Crystals that contain zirconium, calculated volume per atom and formation energy

Set: 11 crystals that contain zirconium. Quantities: volume per atom and formation energy. Source: PET-OMat-S calculations in UPET. The column of mean atomic mass needs no calculation. The formula fixes it. Not every crystal here is known to be makeable. Some exist only on paper. These calculations do not settle that question.

```json
[
  {"crystal": "ZrTiN2 (R-3m)", "volume per atom (Å³)": 10.9, "formation energy (eV/atom)": -1.7516, "mean atomic mass (u)": 41.78},
  {"crystal": "Zr2NbMoC4 (R3m)", "volume per atom (Å³)": 11.9, "formation energy (eV/atom)": -0.5855, "mean atomic mass (u)": 52.42},
  {"crystal": "Zr3HfS8 (I-42m)", "volume per atom (Å³)": 21.0, "formation energy (eV/atom)": -1.3381, "mean atomic mass (u)": 59.05},
  {"crystal": "Zr2HfNb2N5 (Immm)", "volume per atom (Å³)": 11.6, "formation energy (eV/atom)": -1.4710, "mean atomic mass (u)": 61.68},
  {"crystal": "CaZrNi4Ge4 (C2/m)", "volume per atom (Å³)": 15.7, "formation energy (eV/atom)": -0.5359, "mean atomic mass (u)": 65.66},
  {"crystal": "Zr3Cu (Cu3Au type)", "volume per atom (Å³)": 20.1, "formation energy (eV/atom)": 0.0318, "mean atomic mass (u)": 84.30},
  {"crystal": "Zr2Ti2CoPt (C2/m)", "volume per atom (Å³)": 17.2, "formation energy (eV/atom)": -0.5522, "mean atomic mass (u)": 88.70},
  {"crystal": "ZrHfSiGe (Pmmm)", "volume per atom (Å³)": 18.6, "formation energy (eV/atom)": -0.5167, "mean atomic mass (u)": 92.61},
  {"crystal": "ZrHfSe4 (P-4m2)", "volume per atom (Å³)": 24.4, "formation energy (eV/atom)": -1.0508, "mean atomic mass (u)": 97.60},
  {"crystal": "ZrCd2 (I4/mmm)", "volume per atom (Å³)": 21.6, "formation energy (eV/atom)": -0.1118, "mean atomic mass (u)": 105.35},
  {"crystal": "Zr2Hf3 (R-3m)", "volume per atom (Å³)": 22.5, "formation energy (eV/atom)": 0.1498, "mean atomic mass (u)": 143.58}
]
```

A larger volume per atom usually goes with a higher mean atomic mass in this table. Zr3HfS8 goes against this. Its volume per atom is larger than that of Zr2Ti2CoPt (21.0 Å³ against 17.2 Å³). Yet its mean atomic mass is lower (59.05 u against 88.70 u). Of all entries, ZrHfSe4 shows the largest volume per atom, 24.4 Å³. At the other end is ZrTiN2, with 10.9 Å³.